Volume per atom and density of crystals that contain tantalum

Using CP2K 2026.2 at the PBE level, we have calculated the volume per atom and density of 8 crystals that contain tantalum, and the table below sets them side by side. We should add that the mean atomic mass does not come from the calculations, since it is fixed by the chemical formula alone.

```
crystal	structure	mean atomic mass (u)	volume per atom (Å³)	density (g/cm³)
TaV2C3	P-6m2	53.14	11.57	7.6
YTaSiGe	Pc	92.64	18.59	8.3
YTi2TaO8	I-4m2	41.13	12.63	5.4
TaNb3Ge4Bi2Sb2	I4mm	117.64	20.40	9.6
Ta2NbSi6	C222	69.26	14.69	7.8
TaCo6W	P4/mmm	89.80	11.76	12.7
TaNb2W4	Fmm2	157.45	16.87	15.5
TiTaN	Cmmm	80.94	12.95	10.4
```

Of the crystals in the table, TaNb3Ge4Bi2Sb2 has the largest volume per atom, 20.40 Å³, and TaV2C3 the smallest, 11.57 Å³. We can see a general tendency here: where the mean atomic mass is higher, the volume per atom is mostly larger as well. The tendency does not hold for TaCo6W and Ta2NbSi6. With a higher mean atomic mass (89.80 u against 69.26 u), TaCo6W still has a smaller volume per atom (11.76 Å³ against 14.69 Å³). Among the crystals, 3 contain niobium. Their volume per atom averages 17.32 Å³, and that of the others averages 13.50 Å³.